## Surface energy, density of states near the Fermi level and work function in a set of films with (001) faces that contain copper

For 8 films with (001) faces that contain copper, the table lists the surface energy, density of states near the Fermi level and work function as computed with PBE. I ran all calculations in GPAW.

| crystal | crystal structure | film | surface energy (J/m²) | DOS within 0.2 eV of the Fermi level (states/eV per atom) | work function (eV) |
|---|---|---|---|---|---|
| TiCu(001) | P4/nmm | 11.9 Å | 2.5 | 1.161 | 4.1 |
| Ni2Cu3(001) | Immm | 19.0 Å | 2.3 | 1.036 | 4.5 |
| NiCu4(001) | C2/m | 16.3 Å | 1.5 | 0.478 | 4.4 |
| Cu(001) | fcc | 21.7 Å | 1.4 | 0.303 | 4.5 |
| MnCu5(001) | P2/m | 12.7 Å | 1.3 | 0.450 | 4.6 |
| Ni3CuSn2(001) | Immm | 19.1 Å | 0.8 | 0.671 | 4.4 |
| Al2Cu(001) | C2/m | 18.0 Å | 0.7 | 0.352 | 4.1 |
| MgCuAs(001) | P4/nmm | 19.0 Å | 0.6 | 0.083 | 3.3 |

At the upper end of the surface energy values lies TiCu(001) with 2.5 J/m². At the lower end lies MgCuAs(001) with 0.6 J/m². In general, the density of states near the Fermi level is higher where the surface energy is higher, although the trend is not strict. An exception is found for Cu(001) and Ni3CuSn2(001): the surface energy of Cu(001) is higher (1.4 J/m² against 0.8 J/m²), yet its density of states near the Fermi level is lower (0.303 states/eV per atom against 0.671 states/eV per atom).